Calculated lattice parameter c, maximum zone-centre phonon frequency without LO shift, volume per atom and density of crystals of space group I-42d that contain selenium

The table lists 6 crystals of space group I-42d that contain selenium with their lattice parameter c, maximum zone-centre phonon frequency without LO shift, volume per atom and density, calculated with PBEsol in GPAW.

| crystal | c (Å) | max. phonon at Γ, no LO shift (cm⁻¹) | volume per atom (Å³) | density (g/cm³) |
|---|---|---|---|---|
| GaAgSe2 | 11.149 | 242.7 | 24.456 | 5.7 |
| AlAuSe2 | 11.223 | 344.7 | 23.994 | 6.6 |
| Al2GeSe | 11.585 | 386.9 | 23.762 | 3.6 |
| LiGaSe2 | 10.803 | 345.5 | 23.305 | 4.2 |
| GaCuSe2 | 11.117 | 249.2 | 21.710 | 5.6 |
| Be2SeS | 9.983 | 637.1 | 15.567 | 3.4 |

A higher density tends to go with a lower maximum zone-centre phonon frequency without LO shift, though not in every case. An exception is AlAuSe2: its density is higher than that of GaAgSe2 (6.6 g/cm³ against 5.7 g/cm³), yet its maximum zone-centre phonon frequency without LO shift is higher (344.7 cm⁻¹ against 242.7 cm⁻¹).

Maximum zone-centre phonon frequency without LO shift: maximum for Be2SeS (637.1 cm⁻¹), minimum for GaAgSe2 (242.7 cm⁻¹). A mean maximum zone-centre phonon frequency without LO shift of 279.1 cm⁻¹ is found for the 3 crystals that contain gallium, against 456.2 cm⁻¹ for the rest.